**Defect formation energy, gap between filled and empty levels, maximum shift of a host atom and outward shift of the neighbours for a set of oxygen vacancies**

The table below lists the defect formation energy, gap between filled and empty levels, maximum shift of a host atom and outward shift of the neighbours of 10 oxygen vacancies, all calculated at the PBEsol level with Quantum ESPRESSO.

| crystal | crystal structure | defect | defect formation energy (eV) | gap between filled and empty levels (eV) | max. shift of a host atom (Å) | mean outward shift of neighbours (Å) |
|---|---|---|---|---|---|---|
| SrTiO3 | cubic perovskite | O vacancy, cell of 34 atoms | 5.166 | 0.000 | 0.27 | 0.148 |
| Ti3N2O3 | Cmcm | O vacancy (3-fold site), cell of 47 atoms | 4.949 | 0.000 | 0.31 | 0.251 |
| HfWO4 | P2_1 | O vacancy (site 3 of 4), cell of 23 atoms | 5.300 | 0.081 | 0.19 | 0.050 |
| LaYO3 | P3m1 | O vacancy (site 3 of 9), cell of 44 atoms | 6.022 | 0.359 | 0.08 | 0.021 |
| La5YO9 | Cm | O vacancy (site 9 of 9), cell of 29 atoms | 6.418 | 0.506 | 0.07 | 0.011 |
| LaYAl2O6 | R32 | O vacancy (6-fold site), cell of 39 atoms | 6.275 | 1.644 | 0.26 | -0.009 |
| ScGa2InO6 | R3 | O vacancy (site 2 of 2), cell of 39 atoms | 4.186 | 2.108 | 0.53 | -0.070 |
| AlGa2InO6 | Cm | O vacancy (next to 1 Ga and 2 In), cell of 29 atoms | 1.884 | 2.565 | 0.38 | -0.235 |
| Sc2AlGaO6 | R3 | O vacancy (site 2 of 2), cell of 39 atoms | 5.481 | 2.696 | 0.55 | -0.066 |
| SiO2 | C2 | O vacancy (site 4 of 5), cell of 35 atoms | 5.816 | 4.692 | 0.31 | -0.277 |

The defect formation energy ranges from 1.884 eV for the O vacancy in AlGa2InO6 to 6.418 eV for the O vacancy in La5YO9. On the whole, crystals with a higher defect formation energy have a smaller maximum shift of a host atom, though the tendency is not without exceptions. Compare the O vacancy in Sc2AlGaO6 with the O vacancy in Ti3N2O3: the defect formation energy is higher for the O vacancy in Sc2AlGaO6 (5.481 eV, against 4.949 eV), whereas the maximum shift of a host atom is larger (0.55 Å, against 0.31 Å). Those crystals that contain gallium, 3 in number, average 3.850 eV in defect formation energy, whereas the rest average 5.707 eV. Only neutral defects are considered here, and their energies assume that atoms are exchanged with the pure elements.